Values of outward shift of the neighbours and maximum shift of a host atom for 8 antimony vacancies. They were calculated in UPET 0.3.1 with PET-OMat-S.

| crystal | crystal structure | defect | mean outward shift of neighbours (Å) | max. shift of a host atom (Å) |
|---|---|---|---|---|
| LaSb | rock salt | Sb vacancy, cell of 31 atoms | 0.10 | 0.10 |
| FeSbO4 | Cmmm | Sb vacancy, cell of 23 atoms | 0.15 | 0.17 |
| Hf2GaSb3 | P-4m2 | Sb vacancy (8-fold site), cell of 23 atoms | −0.09 | 0.24 |
| PbSb2O6 | P-31m | Sb vacancy, cell of 26 atoms | 0.19 | 0.25 |
| In4SbAs3 | P-43m | Sb vacancy, cell of 31 atoms | −0.27 | 0.27 |
| NiSbO3 | R3 | Sb vacancy (site 2 of 2), cell of 39 atoms | 0.02 | 0.31 |
| Ga6Sb3As2P | Pm | Sb vacancy (site 2 of 3), cell of 23 atoms | −0.09 | 0.58 |
| KSbS2 | C2/c | Sb vacancy, cell of 31 atoms | 1.14 | 1.37 |

No clear trend connects maximum shift of a host atom with outward shift of the neighbours for these crystals. For outward shift of the neighbours, the top value is 1.14 Å, for the Sb vacancy in KSbS2. The bottom value is −0.27 Å, for the Sb vacancy in In4SbAs3.